Density and volume per atom of crystals that contain ruthenium

Listed below are 11 crystals that contain ruthenium together with their density and volume per atom. These values were obtained from calculations with PBE performed in VASP 6.6.1. The mean atomic mass required no calculation of the crystal and was obtained from the formula alone.

```
crystal         structure  density (g/cm³)  mean atomic mass (u)  volume per atom (Å³)
LuRu5              P6/mmm            11.30                 113.4                16.658
BaCuRuAs2           I-4m2             6.89                  90.4                21.774
TiNbRu2              Pmma             9.32                  85.7                15.277
Ni2Ru3             P4/mmm            10.99                  84.1                12.707
GaRu2P               P2_1             9.00                  75.7                13.974
CoNi2Ru              Cmmm             9.77                  69.3                11.791
Zr2RuN3             P-3m1             8.03                  54.3                11.221
NaRu2BiO6            P4mm             6.99                  53.0                12.589
CoNiIrRuSi8          P2/m             6.18                  53.0                14.227
Al2Ru        antifluorite             5.10                  51.7                16.822
Li4IrRuO6              C2             6.26                  34.8                 9.218
```

The density ranged from 5.10 g/cm³ for Al2Ru to 11.30 g/cm³ for LuRu5. The density and the mean atomic mass tended to rise together: where the density was higher, the mean atomic mass was usually higher as well.

An exception to this tendency was CoNi2Ru: its density was higher than that of BaCuRuAs2 (9.77 g/cm³ against 6.89 g/cm³), yet its mean atomic mass was lower (69.3 u against 90.4 u). BaCuRuAs2 was less dense than CoNi2Ru even though its atoms were heavier. The explanation was the volume per atom, which was 21.774 Å³ for BaCuRuAs2 compared with 11.791 Å³ for CoNi2Ru. With values of density of 6.89 g/cm³ and 6.99 g/cm³, BaCuRuAs2 and NaRu2BiO6 were almost alike in this respect, yet their mean atomic mass was clearly different: 90.4 u for BaCuRuAs2 and 53.0 u for NaRu2BiO6.